Films with (110) faces compared by mean nearest-neighbour distance and surface energy

The table lists 11 films with (110) faces with their mean nearest-neighbour distance and surface energy. All values come from PET-OMAD-S calculations run in UPET.

<table>
<tr><th>crystal</th><th>crystal structure</th><th>film</th><th>mean nearest-neighbour distance (Å)</th><th>surface energy (J/m²)</th></tr>
<tr><td>LiBi(110)</td><td>P4/mmm</td><td>7.1 Å</td><td>3.11</td><td>0.470</td></tr>
<tr><td>Mo(110)</td><td>bcc</td><td>17.9 Å</td><td>2.67</td><td>2.987</td></tr>
<tr><td>KInS2(110)</td><td>I-42d</td><td>5.1 Å</td><td>2.62</td><td>0.177</td></tr>
<tr><td>ScHfRu2(110)</td><td>P4/mmm</td><td>4.6 Å</td><td>2.61</td><td>2.110</td></tr>
<tr><td>SnS(110)</td><td>Pnma</td><td>5.6 Å</td><td>2.53</td><td>0.543</td></tr>
<tr><td>ZnCu(110)</td><td>CsCl type</td><td>18.8 Å</td><td>2.51</td><td>1.340</td></tr>
<tr><td>TiSi(110)</td><td>rock salt</td><td>8.9 Å</td><td>2.48</td><td>2.089</td></tr>
<tr><td>HfSnS4(110)</td><td>Imma</td><td>10.4 Å</td><td>2.47</td><td>0.457</td></tr>
<tr><td>TiPtSi(110)</td><td>half-Heusler</td><td>4.2 Å</td><td>2.42</td><td>2.126</td></tr>
<tr><td>ZnBeO2(110)</td><td>I-42d</td><td>9.1 Å</td><td>1.69</td><td>1.254</td></tr>
<tr><td>Si2N2O(110)</td><td>Cmc2_1</td><td>18.8 Å</td><td>1.66</td><td>1.922</td></tr>
</table>

For these crystals, the surface energy and the mean nearest-neighbour distance show no clear link. In the table, LiBi(110) has the largest mean nearest-neighbour distance. That value is 3.11 Å. At the other end sits Si2N2O(110), with 1.66 Å.